The following table gives calculated maximum atomic spin moments for 12 crystals of three elements. The calculations used WC as implemented in SIESTA. All structures had been relaxed with r2SCAN prior to the calculations reported here. The mean atomic mass is determined by the formula and is independent of the calculations.

```
crystal,mean atomic mass (u),max. spin moment of an atom (μB)
LiCoF4 (P2_1/c),24,3.1
Ti5V3O16 (P1),27,1.0
TiV7O16 (P1),28,1.1
KNiF3 (cubic perovskite),31,1.5
MnSe2O6 (P2_1/c),34,2.6
MnCu3O4 (Fmmm),39,3.4
V4FeS8 (F-43m),40,3.3
V4GaS8 (F-43m),41,1.2
Sr2VO4 (I4/mmm),41,0.7
Sr2MnO4 (I4/mmm),42,2.5
Mn2AlCo (F-43m),49,3.3
MnAlCo2 (Heusler),50,2.6
```

The maximum atomic spin moment does not follow the mean atomic mass in any evident manner here. Of all entries, the largest maximum atomic spin moment belongs to MnCu3O4 (3.4 μB) and the smallest maximum atomic spin moment to Sr2VO4 (0.7 μB). The 5 crystals that contain vanadium have a mean maximum atomic spin moment of 1.5 μB. For the others, the mean is 2.7 μB.